The following table gives the calculated distance to the site's neighbours and change in volume per atom for each of 15 point defects in crystals that contain tellurium. All values were obtained with PBEsol in GPAW.

```
crystal,crystal structure,defect,mean distance to neighbours (Å),change in volume (%)
GeSnTeSe,R3m,25% I,3.085,3.847
Zn2TeSe,R3m,25% Bi,2.633,3.515
Zn3CdTe2S2,Cmm2,"16.7% Ga, −2% biaxial strain in the (010) plane",2.539,1.281
Ba2TeS,R-3m,"25% As, −0.75% biaxial strain in the (0001) plane",3.258,1.047
Ca4Te3Se,Pm-3m,6.25% Bi,3.157,0.688
GaAgTe2,I-42d,"Cd-doped, cell of 32 atoms",2.768,0.676
Sn2TeSe,R-3m,"Bi-doped, cell of 28 atoms",3.068,0.343
CdPbTe2,R-3m,"Cl-doped, cell of 28 atoms",3.188,0.266
Cu3TeS3Cl,R3m,"Se-doped, cell of 32 atoms",2.366,0.133
ZnTe,I-4m2,"12.5% Li, +1.5% biaxial strain in the (001) plane",2.635,-0.292
GePbTeS,R3m,"Bi-doped, cell of 28 atoms",2.798,-0.336
Cd2TeSe,R3m,"V-doped, cell of 28 atoms",2.537,-0.900
CdHgTeS,R3m,"As-doped, cell of 28 atoms",2.555,-1.839
Sn4Pb2Te3Se3,P2/m,"Au-doped, cell of 24 atoms",2.935,-2.359
Sn4Te3Se,C2/m,25% Al,2.851,-6.405
```

Among these crystals, Ba2TeS with 25% As has the largest distance to the site's neighbours and Se-doped Cu3TeS3Cl the smallest. In this table, the distance to the site's neighbours and the change in volume per atom show no clear relation to each other. The mean distance to the site's neighbours is 2.602 Å among the 3 crystals that contain zinc and 2.881 Å among the rest.